## Results for crystals that contain bromine, band gap and net spin moment per atom

Calculated here with r2SCAN+rVV10 in VASP 6.6.1: band gap and net spin moment per atom of 6 crystals that contain bromine, one row per crystal. The geometries used here come from an earlier relaxation with rev-vdW-DF2.

| crystal | structure | band gap (eV) | net moment per atom (μB) |
|---|---|---|---|
| FeBr2 | CdI2 type | 0.000 | 1.3 |
| ZrMnBr2O2 | Pmm2 | 2.220 | 0.0 |
| CrCoS2Br2 | Pmm2 | 0.000 | 0.5 |
| CoBr2 | CdI2 type | 1.360 | 1.0 |
| CuBr2 | CdI2 type | 0.000 | 0.3 |
| HfMnBr2O2 | Pmm2 | 2.648 | 0.0 |

On the whole, net spin moment per atom and band gap move in opposite directions. Where the net spin moment per atom is larger, the band gap is mostly smaller. Compared with CuBr2, CoBr2 has a larger net spin moment per atom, 1.0 μB against 0.3 μB, and nevertheless a larger band gap, 1.360 eV against 0.000 eV.